### Poisson's ratio, volume per atom and shear modulus across a set of crystals of space group C2/m

Each row of the table is one of 9 crystals of space group C2/m, and the columns give the Poisson's ratio, volume per atom and shear modulus. These values were obtained by calculation with MACE-MPA-0+D3(BJ) in MACE.

<table>
<tr><th>crystal</th><th>Poisson's ratio</th><th>volume per atom (Å³)</th><th>shear modulus (GPa)</th></tr>
<tr><td>LiBiCl4</td><td>0.2419</td><td>25.5</td><td>8</td></tr>
<tr><td>As2Te3</td><td>0.2519</td><td>28.2</td><td>16</td></tr>
<tr><td>LiBiI4</td><td>0.2562</td><td>36.6</td><td>8</td></tr>
<tr><td>LiBiBr4</td><td>0.2688</td><td>29.9</td><td>7</td></tr>
<tr><td>ZnCd3Cl8</td><td>0.2941</td><td>24.0</td><td>10</td></tr>
<tr><td>Zn2AlGa2InO8</td><td>0.3106</td><td>11.0</td><td>74</td></tr>
<tr><td>Sb4Te3S3</td><td>0.3169</td><td>28.6</td><td>12</td></tr>
<tr><td>YAl2Cu3O6</td><td>0.3183</td><td>11.6</td><td>62</td></tr>
<tr><td>Sc2AlAg3O6</td><td>0.3259</td><td>12.9</td><td>55</td></tr>
</table>

Sort the rows by volume per atom and the shear modulus mostly drops as you go, so a larger volume per atom usually means a lower shear modulus. Not every pair follows this rule. As2Te3 has a larger volume per atom than ZnCd3Cl8 (28.2 Å³ against 24.0 Å³), yet its shear modulus is higher: 16 GPa against 10 GPa.